Calculated values of defect formation energy, maximum shift of a host atom and outward shift of the neighbours for 9 oxygen vacancies follow. All runs used PBEsol in VASP 6.6.1.

```
crystal    crystal structure                                               defect  defect formation energy (eV)  max. shift of a host atom (Å)  mean outward shift of neighbours (Å)
Li3Ti8O16              P-4m2            O vacancy (site 4 of 4), cell of 26 atoms                          6.12                          0.087                                 0.066
Ca4Sb2O               I4/mmm                          O vacancy, cell of 34 atoms                          6.35                          0.140                                 0.054
ScAlO3                   R32           O vacancy (next to 2 Al), cell of 39 atoms                          6.78                          0.025                                 0.014
TaNbO3                    Cm  O vacancy (next to 1 Nb and 2 Ta), cell of 29 atoms                          5.80                          0.068                                -0.052
ZrHfNb2O8               Pmm2            O vacancy (site 4 of 6), cell of 23 atoms                          4.54                          0.620                                -0.160
TiO2                  P6_422                          O vacancy, cell of 26 atoms                          6.10                          0.343                                -0.163
ZnCdO2                   R3m  O vacancy (next to 3 Cd and 1 Zn), cell of 27 atoms                          1.97                          0.333                                -0.196
AlInCuO4                 R3m  O vacancy (next to 1 Cu and 3 In), cell of 27 atoms                          3.44                          0.627                                -0.234
ScNbGe2O8                I-4            O vacancy (site 2 of 2), cell of 23 atoms                          3.58                          0.414                                -0.413
```

The O vacancy in Li3Ti8O16 has the largest outward shift of the neighbours in the table (0.066 Å), and the O vacancy in ScNbGe2O8 has the smallest (-0.413 Å). Defect formation energy and outward shift of the neighbours mostly rise together here. The O vacancy in ScAlO3 runs against this: its defect formation energy is higher than that of the O vacancy in Li3Ti8O16 (6.78 eV against 6.12 eV), but its outward shift of the neighbours is smaller (0.014 Å against 0.066 Å). For the O vacancy in Li3Ti8O16 and the O vacancy in TiO2, the defect formation energy is close (6.12 eV, 6.10 eV), while the outward shift of the neighbours is not (0.066 Å, -0.163 Å). Defect energies are given for neutral defects, with atoms exchanged with the pure elements.